For 16 indium vacancies in crystals that contain oxygen, this entry gives maximum atomic spin moment and maximum shift of a host atom as obtained from PBEsol calculations in VASP 6.6.1.

```
crystal     crystal structure                                      defect  max. spin moment of an atom (μB)  max. shift of a host atom (Å)
NbInO4                   P2/c                In vacancy, cell of 23 atoms                             0.794                           0.25
AlInO3                     Cm  In vacancy (4-fold site), cell of 29 atoms                             0.637                           0.34
InCuSnO4                 Imma                In vacancy, cell of 27 atoms                             0.500                           0.25
ScGaIn2O6                  R3  In vacancy (site 1 of 2), cell of 39 atoms                             0.418                           0.38
Al3InO6                    R3                In vacancy, cell of 39 atoms                             0.406                           0.24
ScInO3                    R32                In vacancy, cell of 39 atoms                             0.401                           0.27
AlGa2InO6                  R3                In vacancy, cell of 39 atoms                             0.398                           0.33
CsInO2               P6_3/mmc                In vacancy, cell of 31 atoms                             0.389                           0.30
GaInO3                    R3c                In vacancy, cell of 39 atoms                             0.385                           0.26
Mg2AlIn3O8               R-3m                In vacancy, cell of 27 atoms                             0.366                           0.17
ScAlIn2O6                  R3  In vacancy (site 2 of 2), cell of 39 atoms                             0.360                           0.21
AlInCdO4                  R3m                In vacancy, cell of 27 atoms                             0.349                           0.27
AlIn3O6                    R3  In vacancy (site 1 of 3), cell of 39 atoms                             0.332                           0.20
GaIn3Cu4O8              P-3m1  In vacancy (site 2 of 2), cell of 47 atoms                             0.231                           0.24
InCuO2               P6_3/mmc                In vacancy, cell of 31 atoms                             0.225                           0.29
ScInCu2O4               P-3m1                In vacancy, cell of 31 atoms                             0.224                           0.30
```

In this set, the maximum shift of a host atom does not follow the maximum atomic spin moment in any recognizable way.